A comparison of minimum direct gap, electron affinity, surface energy and mean nearest-neighbour distance among films that contain gallium

The minimum direct gap, electron affinity, surface energy and mean nearest-neighbour distance shown below for 9 films that contain gallium were calculated with PBEsol, with every run done in GPAW.

| crystal | crystal structure | film | minimum direct gap (eV) | electron affinity (eV) | surface energy (J/m²) | mean nearest-neighbour distance (Å) |
|---|---|---|---|---|---|---|
| Ga2CS(11-20) | R3m | 7.0 Å | 1.20 | 4.1 | 1.125 | 2.06 |
| GaCuS2(110) | I-42d | 11.3 Å | 1.28 | 4.1 | 0.540 | 2.25 |
| GaP(11-20) | wurtzite | 3.9 Å | 1.98 | 3.9 | 0.663 | 2.31 |
| AlGa2As2P(11-20) | P3m1 | 8.0 Å | 1.42 | 4.2 | 0.755 | 2.40 |
| AlGaSbAs(11-20) | P3m1 | 8.4 Å | 1.23 | 3.9 | 0.505 | 2.49 |
| GaInAs2(010) | Cm | 8.3 Å | 1.02 | 4.0 | 0.580 | 2.50 |
| GaIn2As3(100) | I-4m2 | 6.3 Å | 0.73 | 4.7 | 0.624 | 2.55 |
| GaInTl2Se4(110) | P2/m | 13.6 Å | 1.16 | 3.6 | 0.148 | 2.60 |
| GaAuTe2(11-20) | R3m | 8.9 Å | 0.64 | 4.4 | 0.161 | 2.62 |

Sorting the table by mean nearest-neighbour distance shows the surface energy mostly decreasing as the mean nearest-neighbour distance increases. Compare AlGa2As2P(11-20) and GaCuS2(110). The mean nearest-neighbour distance of AlGa2As2P(11-20) (2.40 Å) is larger than that of GaCuS2(110) (2.25 Å), but the surface energy of AlGa2As2P(11-20) (0.755 J/m²) is higher than that of GaCuS2(110) (0.540 J/m²). At the two ends of the surface energy range stand Ga2CS(11-20), at the top with 1.125 J/m², and GaInTl2Se4(110), at the bottom with 0.148 J/m².